# Maximum atomic spin moments across crystals of three elements

This table covers 7 crystals of three elements. It shows maximum atomic spin moments. These were computed with revPBE, using SIESTA. The mean atomic mass is not a calculated result. It follows from the formula.

| crystal | max. spin moment of an atom (μB) | mean atomic mass (u) |
|---|---|---|
| Mn4ZnO8 (C2/m) | 3.941 | 32 |
| CaMg4Mn (P-6m2) | 4.467 | 32 |
| Mn4CdO8 (C2/m) | 3.780 | 35 |
| Mn3AlC (Pm-3m) | 1.565 | 41 |
| TiCo2Mo (Heusler) | 1.452 | 65 |
| NbVSe4 (Cmmm) | 1.901 | 77 |
| Hf2TiMo (Heusler) | 1.201 | 125 |

Compare mean atomic mass and maximum atomic spin moment. In most cases, the crystal with the higher mean atomic mass has the smaller maximum atomic spin moment. Compare NbVSe4 with Mn3AlC. NbVSe4 has the higher mean atomic mass: 77 u against 41 u. Its maximum atomic spin moment is larger, though: 1.901 μB against 1.565 μB.